## Calculated density and mean nearest-neighbour distance of crystals that contain antimony

This table gives density and mean nearest-neighbour distance for 13 crystals that contain antimony. Calculations done in VASP at the PBEsol level. Not computed: mean atomic mass. It is fixed by the formula.

\begin{tabular}{lrrrr}
\hline
crystal & structure & mean atomic mass (u) & density (g/cm³) & mean nearest-neighbour distance (Å) \\
\hline
AlGa2SbN4 & Pm & 43 & 5.8 & 1.95 \\
BSbAsP & R3m & 60 & 5.5 & 2.14 \\
Mo6SbS8 & R-3 & 64 & 6.0 & 2.41 \\
Ga6In6Sb2AsP9 & Pm & 71 & 4.9 & 2.44 \\
GaSb2AsP2 & I-4m2 & 75 & 4.9 & 2.52 \\
ZnPbSbAs & I2\_12\_12\_1 & 117 & 6.7 & 2.57 \\
Zn2Hg2Sb2BrCl & P3m1 & 111 & 6.1 & 2.60 \\
Al2Ga3In4BSb10 & C2 & 98 & 5.4 & 2.61 \\
InAuSb2 & P-4m2 & 139 & 7.3 & 2.69 \\
Eu2CuAgSb2 & P-6m2 & 120 & 8.2 & 2.86 \\
Ag5Sb & R32 & 110 & 10.2 & 2.91 \\
AuSb2 & fluorite & 147 & 9.4 & 2.93 \\
In2Bi3Sb & P-6m2 & 163 & 9.3 & 3.20 \\
\hline
\end{tabular}

Average density: 5.2 g/cm³ over the 4 crystals that contain gallium, 7.6 g/cm³ over all others. Where the mean nearest-neighbour distance is larger, the density is mostly higher as well. GaSb2AsP2 is an exception with respect to AlGa2SbN4. Its mean nearest-neighbour distance is larger (2.52 Å against 1.95 Å), but its density is lower (4.9 g/cm³ against 5.8 g/cm³). Another exception: Al2Ga3In4BSb10 against Mo6SbS8. The mean nearest-neighbour distance of Al2Ga3In4BSb10 is larger, 2.61 Å against 2.41 Å. Its density is still lower, 5.4 g/cm³ against 6.0 g/cm³.